The densities of states near the Fermi level of 10 crystals that contain aluminium follow. They were calculated with GPAW 26.7.0, using MS2. Structures: relaxed first with r2SCAN, a separate method. The mean atomic mass is not a calculated result. It follows from the formula.

| crystal | DOS within 0.2 eV of the Fermi level (states/eV per atom) | mean atomic mass (u) |
|---|---|---|
| TaAl (Cmmm) | 0.363 | 104 |
| AlCuAg (P3m1) | 0.304 | 66 |
| BaAl4 (I4/mmm) | 0.237 | 49 |
| TiTaAl6 (P4/mmm) | 0.271 | 49 |
| Al3Ag (P6_3/mmc) | 0.430 | 47 |
| Al4CuRh (C2/m) | 0.296 | 46 |
| Al4CuRu (C2/m) | 0.216 | 45 |
| AlMoB (Cmcm) | 0.224 | 45 |
| NaAlGe (P4/nmm) | 0.128 | 41 |
| BaAl2SnO6 (P4/mmm) | 0.149 | 41 |

The highest density of states near the Fermi level belongs to Al3Ag, at 0.430 states/eV per atom. The lowest density of states near the Fermi level belongs to NaAlGe, at 0.128 states/eV per atom. There is a positive tendency. Where the mean atomic mass is higher, the density of states near the Fermi level is mostly higher too. Not every pair fits. For AlCuAg the mean atomic mass is 66 u and the density of states near the Fermi level is 0.304 states/eV per atom. For Al3Ag they are 47 u and 0.430 states/eV per atom. The density of states near the Fermi level of AlCuAg is lower, although its mean atomic mass is higher.